For 9 crystals of four elements, I calculated the effective electron mass and volume per atom with PBE, using VASP 6.6.1. The values are collected below.

```
crystal      structure  electron mass (mₑ)  volume per atom (Å³)
Li4H3BrO3       P2_1/m                0.55                12.375
YSc2Al3N6         C2/m                0.29                11.013
YSc2In2N5         Cmcm                0.15                12.866
Zr2HfTi2O10       R-3m                1.53                10.432
Li2CuW2O8          P-1                1.19                11.258
LaYAl2O6            Pm                0.50                12.653
Cs2NaYCl6        Fm-3m                1.70                32.359
ZrTi2Pb3O9        P4mm                0.98                14.365
Sc2CdSi2O8       P-3c1                0.80                14.604
```

In this set of crystals, the volume per atom and the effective electron mass do not appear to be related in any clear way. For the 6 crystals that contain oxygen, the volume per atom averages 12.614 Å³. The remaining crystals average 18.746 Å³.